We calculated the gap between filled and empty levels and maximum atomic spin moment of 7 point defects in crystals that contain iodine at the r2SCAN+rVV10 level with VASP 6.6.1. The values are listed in the table below. All calculations used structures that had been relaxed beforehand with PBE+D3(BJ).

```
crystal    crystal structure                                      defect  gap between filled and empty levels (eV)  max. spin moment of an atom (μB)
MgCdI2Br2               Pmm2                                      25% Te                                      0.70                               0.5
Sb2SeSI2              P2_1/m                  Ti-doped, cell of 24 atoms                                      0.45                               0.8
Sb4S4I3Br                 Pm                  As-doped, cell of 24 atoms                                      0.03                               0.2
Sn2I3Br                 P3m1  Sn vacancy (next to 6 I), cell of 23 atoms                                      0.00                               0.1
PI3                      R-3                 I vacancy, cell of 31 atoms                                      1.14                               0.4
SbSeI                   Pnma          Se-on-I antisite, cell of 24 atoms                                      0.08                               0.3
SbSI                    Pnma                  Te-doped, cell of 24 atoms                                      0.25                               0.4
```

The values of maximum atomic spin moment span the interval between 0.1 μB, for the Sn vacancy in Sn2I3Br, and 0.8 μB, for Ti-doped Sb2SeSI2. The maximum atomic spin moment and the gap between filled and empty levels are positively correlated in this set, in that a larger maximum atomic spin moment usually goes together with a larger gap between filled and empty levels. The trend does not hold for Ti-doped Sb2SeSI2 and the I vacancy in PI3. The maximum atomic spin moment is larger for Ti-doped Sb2SeSI2 (0.8 μB) than for the I vacancy in PI3 (0.4 μB), but the gap between filled and empty levels of Ti-doped Sb2SeSI2, 0.45 eV, is smaller than the 1.14 eV of the I vacancy in PI3. The 3 crystals that contain bromine have a mean maximum atomic spin moment of 0.3 μB, compared with 0.5 μB for the remainder.